**Computed shear modulus, lattice parameter c and elastic constant C13 for a set of crystals of space group P-31m**

For 10 crystals of space group P-31m, the shear modulus, lattice parameter c and elastic constant C13 were computed with PET-OMAD-S. The program used was UPET. The table summarises the results.

| crystal | shear modulus (GPa) | c (Å) | C13 (GPa) |
|---|---|---|---|
| MgSn2Br6 | 11.0 | 6.3093 | 28 |
| Li2HfF6 | 37.5 | 4.6137 | 42 |
| Ta2PbO6 | 41.9 | 5.2852 | 57 |
| AuPd2Te6 | 29.9 | 4.9479 | 58 |
| HgAs2O6 | 42.4 | 4.9811 | 73 |
| CaTa2O6 | 51.8 | 4.9455 | 58 |
| SrAs2S6 | 16.9 | 6.5275 | 30 |
| Nb2PbO6 | 38.6 | 5.2562 | 54 |
| Li2ZrF6 | 36.4 | 4.6419 | 41 |
| SrSb2O6 | 44.8 | 5.3668 | 50 |

Of the crystals in the table, CaTa2O6 has the highest shear modulus, 51.8 GPa, and MgSn2Br6 has the lowest, 11.0 GPa. In most cases, a crystal whose shear modulus is higher also has an elastic constant C13 that is higher. Not every crystal fits this picture. For SrSb2O6 the shear modulus is 44.8 GPa, which is higher than the 29.9 GPa of AuPd2Te6, but for AuPd2Te6 the elastic constant C13 is 58 GPa, and that of SrSb2O6, 50 GPa, is lower. Averaged over the 5 crystals that contain oxygen, the shear modulus comes to 43.9 GPa, compared with 26.3 GPa for the others.